For 14 crystals that contain tin, the table gives the density and volume per atom. These are calculated values, obtained with PBEsol in VASP. The mean atomic mass column is derived from the formula and is not a computed property.

| crystal | structure | mean atomic mass (u) | density (g/cm³) | volume per atom (Å³) |
|---|---|---|---|---|
| CdSn2Pb3Te6 | Cmmm | 145 | 7.6 | 31.6 |
| CdSn3Te3Se | Pmmm | 116 | 6.7 | 28.9 |
| Sn5Te3S2 | I4/mmm | 104 | 6.1 | 28.3 |
| MgIn2SnAs4 | I-4 | 84 | 5.0 | 27.9 |
| GeSnTeS | P4mm | 88 | 5.6 | 26.2 |
| Zn3Sn2Te5 | C2/m | 107 | 6.9 | 25.8 |
| PtSn3Se4S4 | C2/m | 83 | 5.7 | 24.2 |
| SnSiO4 | P4_122 | 35 | 2.6 | 22.2 |
| Cu2ZnSnS4 | P-42c | 55 | 4.7 | 19.4 |
| ZrSnPb2O6 | Imm2 | 72 | 8.4 | 14.2 |
| LiSnNO | Pca2_1 | 39 | 5.0 | 12.9 |
| KAlSn2O6 | P4/mmm | 40 | 5.2 | 12.7 |
| Mn6ZnSnC2 | P4/mmm | 54 | 8.1 | 11.1 |
| SiGe2SnO8 | Cmmm | 35 | 6.0 | 9.7 |

Looking down the table, you will see that a larger volume per atom mostly comes with a higher mean atomic mass, although not in every case. Mn6ZnSnC2 runs against this trend. Its mean atomic mass is higher than that of SnSiO4 (54 u against 35 u), yet its volume per atom is smaller (11.1 Å³ against 22.2 Å³). Zn3Sn2Te5 is another exception. Its mean atomic mass is higher than that of MgIn2SnAs4 (107 u against 84 u), yet its volume per atom, at 25.8 Å³, is smaller than the 27.9 Å³ of MgIn2SnAs4. Averaged over the 5 crystals that contain tellurium, the volume per atom is 28.2 Å³, compared with 17.1 Å³ for the rest. Of all entries, CdSn2Pb3Te6 has the largest volume per atom (31.6 Å³) and SiGe2SnO8 has the smallest volume per atom (9.7 Å³).